The table covers 8 films that contain aluminium. Its columns give the band gap, electron affinity and surface energy, computed with LDA in CP2K.

| crystal | crystal structure | film | band gap (eV) | electron affinity (eV) | surface energy (J/m²) |
|---|---|---|---|---|---|
| Sc2AlN3(100) | C2/m | 9.2 Å | 0.62 | 3.72 | 3.250 |
| AlN(001) | rock salt | 8.1 Å | 3.75 | 1.26 | 1.671 |
| AlGa2N3(010) | Immm | 6.2 Å | 0.27 | 4.49 | 1.309 |
| AlInCu2O4(010) | C2/m | 4.5 Å | 0.43 | 4.55 | 1.244 |
| Al3AsP2(100) | Pmn2_1 | 7.9 Å | 1.26 | 4.47 | 1.027 |
| Al2O3(100) | C2/m | 22.7 Å | 4.43 | 2.56 | 0.945 |
| AlGa2As3(010) | Imm2 | 6.0 Å | 0.16 | 5.13 | 0.843 |
| AlIn3As4(010) | Cm | 4.2 Å | 1.56 | 3.74 | 0.585 |

AlGa2As3(010) has the largest electron affinity in the table, at 5.13 eV. AlN(001) has the smallest electron affinity, at 1.26 eV. On the whole, a crystal with a larger electron affinity has a smaller band gap. This is a tendency, not a law. Compare AlInCu2O4(010) and AlGa2N3(010). AlInCu2O4(010) has the larger electron affinity, 4.55 eV against 4.49 eV. But its band gap, 0.43 eV, is larger than the 0.27 eV of AlGa2N3(010).